The outward shift of the neighbours and maximum shift of a host atom given below were computed for 8 point defects in crystals that contain calcium at the PBEsol level, with GPAW 26.7.0 used for all runs.

| crystal | crystal structure | defect | mean outward shift of neighbours (Å) | max. shift of a host atom (Å) |
|---|---|---|---|---|
| CaBr2 | P4_2/mnm | Br vacancy, cell of 23 atoms | -0.11 | 0.13 |
| CaGa2S4 | Cccm | Ga-on-Ca antisite, cell of 28 atoms | -0.04 | 0.05 |
| CaSi2 | CdI2 type | Ca vacancy, cell of 26 atoms | -0.03 | 0.04 |
| Na3CaLuSe4 | P-43m | Na-on-Ca antisite, cell of 36 atoms | -0.01 | 0.13 |
| CsCaH3 | cubic perovskite | H vacancy, cell of 39 atoms | 0.03 | 0.04 |
| CaMnCoP2 | I-4m2 | Co-on-Mn antisite, cell of 25 atoms | 0.03 | 0.03 |
| CaS | rock salt | Ca vacancy, cell of 31 atoms | 0.07 | 0.07 |
| Na4CaCS | P-6m2 | Ca vacancy, cell of 27 atoms | 0.19 | 0.65 |

The largest outward shift of the neighbours in the table is found for the Ca vacancy in Na4CaCS (0.19 Å), and the smallest outward shift of the neighbours for the Br vacancy in CaBr2 (-0.11 Å). When maximum shift of a host atom is compared with outward shift of the neighbours, no clear pattern is found for these crystals. The 3 crystals that contain sulfur have a mean outward shift of the neighbours of 0.07 Å. For the remaining crystals it is -0.02 Å.